**Sheets that contain arsenic: effective hole mass and effective electron mass**

For 11 sheets that contain arsenic, effective hole mass and effective electron mass were calculated with PBEsol, using VASP. The results are tabulated below.

| crystal | hole mass (mₑ) | electron mass (mₑ) |
|---|---|---|
| Mn2AsPO6 | 1.2 | 1.43 |
| As2S3 | 0.6 | 0.89 |
| As4SeS5 | 0.5 | 0.80 |
| As2Se2S | 0.4 | 0.81 |
| BiSbAs2Te3Se3 | 0.4 | 0.10 |
| Ta2BiAsS4O4 | 0.3 | 0.53 |
| As2Te3 | 0.3 | 1.23 |
| SbAs3Te3Se3 | 0.3 | 0.10 |
| Sb2As2Te2SeS3 | 0.3 | 0.25 |
| AgBiAs2Se6 | 0.2 | 0.11 |
| Ga3As3H2 | 0.1 | 0.09 |

Of all entries, Mn2AsPO6 shows the largest effective electron mass (1.43 mₑ) and Ga3As3H2 the smallest (0.09 mₑ). A larger effective hole mass generally goes with a larger effective electron mass, though not in every case. The tendency does not hold for As4SeS5 and As2Te3. Despite a larger effective hole mass (0.5 mₑ against 0.3 mₑ), As4SeS5 has a smaller effective electron mass, 0.80 mₑ against 1.23 mₑ. BiSbAs2Te3Se3 is also an exception: it has the larger effective hole mass (0.4 mₑ against 0.3 mₑ for Ta2BiAsS4O4), yet its effective electron mass is smaller, at 0.10 mₑ against 0.53 mₑ. Averaged over the 3 crystals that contain antimony, effective electron mass is 0.15 mₑ. Over the remaining crystals it is 0.74 mₑ.